For 10 single layers that contain chlorine I calculated the ionisation energy and band gap with PBEsol, using GPAW 26.7.0, and collected the results below. These runs start from structures that PBE had already relaxed.

\begin{tabular}{lrr}
\hline
crystal & ionisation energy (eV) & band gap (eV) \\
\hline
CuAuCl2O4 & 6.5 & 0.9 \\
SnPbCl4 & 6.8 & 2.4 \\
CdSn2PbCl8 & 6.9 & 2.7 \\
FeCl3 & 7.2 & 0.4 \\
ScFeCl6 & 7.4 & 0.8 \\
Zn3SiGe2Cl18 & 7.6 & 2.4 \\
ZnGeCl6 & 7.7 & 2.5 \\
LiScCl4 & 7.9 & 3.1 \\
LiInCl4 & 8.0 & 3.4 \\
ScCl3 & 8.2 & 3.9 \\
\hline
\end{tabular}

On the whole, band gap goes up with ionisation energy: where the ionisation energy is higher, the band gap tends to be larger too. Compare ScFeCl6 and SnPbCl4: ScFeCl6 has an ionisation energy of 7.4 eV and SnPbCl4 one of 6.8 eV, so ScFeCl6 has the higher ionisation energy. Its band gap is smaller, though: 0.8 eV for ScFeCl6, 2.4 eV for SnPbCl4. Zn3SiGe2Cl18 and CdSn2PbCl8 are another exception: Zn3SiGe2Cl18 has the higher ionisation energy (7.6 eV against 6.9 eV), yet its band gap is smaller (2.4 eV against 2.7 eV). Of all the crystals here, FeCl3 has the smallest band gap, 0.4 eV, and ScCl3 the largest, 3.9 eV.